## Calculated mean nearest-neighbour distance and band gap of crystals of space group I4_1/amd

This table gives 6 crystals of space group I4_1/amd and their mean nearest-neighbour distance and band gap. All values come from WC calculations run in Quantum ESPRESSO.

| crystal | mean nearest-neighbour distance (Å) | band gap (eV) |
|---|---|---|
| Si | 2.498 | 0.0 |
| ZrNbN2 | 2.224 | 0.0 |
| YVO4 | 1.808 | 2.9 |
| YAsO4 | 1.816 | 3.7 |
| ZrSiO4 | 1.715 | 4.7 |
| HfSiO4 | 1.711 | 5.4 |

The band gap and the mean nearest-neighbour distance tend to move in opposite directions. A larger band gap usually goes with a smaller mean nearest-neighbour distance. YAsO4 and YVO4 are an exception. YAsO4 has the larger band gap (3.7 eV against 2.9 eV). Yet its mean nearest-neighbour distance is larger, at 1.816 Å against 1.808 Å.